**Minimum direct gaps of crystals that contain phosphorus: calculated values**

The minimum direct gaps of 19 crystals that contain phosphorus are given below. These values come from calculations with AM05 in SIESTA. The geometries used here come from an earlier relaxation with PBE. The mean atomic mass is not a calculated result. It follows directly from the chemical formula.

| crystal | mean atomic mass (u) | minimum direct gap (eV) |
|---|---|---|
| Al3AsP2 (P3m1) | 36.3 | 2.3 |
| Al5As3P2 (R3m) | 42.2 | 2.0 |
| Al2GaP3 (P3m1) | 36.1 | 2.0 |
| Al4GaP5 (I-4) | 33.3 | 2.0 |
| AlGa5P6 (Cm) | 46.8 | 1.7 |
| Al2GaAs2P (Imm2) | 50.8 | 1.6 |
| Al2GaIn2P5 (Cm) | 50.8 | 1.6 |
| B3SbAsP (P3m1) | 43.3 | 1.5 |
| Al2In3P5 (R3m) | 55.3 | 1.3 |
| Al4Ga3As6P (Cm) | 57.0 | 1.3 |
| Al3B2As3P2 (R3m) | 38.9 | 0.8 |
| Li6LaYP4 (P2/m) | 32.8 | 0.7 |
| CdP (Pbca) | 71.7 | 0.7 |
| Al4SbAs2P (R3m) | 51.3 | 0.7 |
| Al3SbAsP (P3m1) | 51.4 | 0.6 |
| GaInP2 (P3m1) | 61.6 | 0.5 |
| GaInAsP (Pmc2_1) | 72.6 | 0.4 |
| In5AsP4 (R3m) | 77.3 | 0.2 |
| In3AsP2 (C222) | 80.2 | 0.2 |

- Next we compare the minimum direct gap with the mean atomic mass. Crystals with a larger minimum direct gap mostly have a lower mean atomic mass.
- An example against the trend is AlGa5P6 compared with Li6LaYP4. With 1.7 eV against 0.7 eV, AlGa5P6 has the larger minimum direct gap. Its mean atomic mass, however, is higher: 46.8 u against 32.8 u.
- Consider only the 12 crystals that contain aluminium. Their mean minimum direct gap comes to 1.5 eV. The remaining crystals give a mean of 0.6 eV.

A calculation like this cannot settle whether a crystal can be made. Several of the crystals here exist only on paper.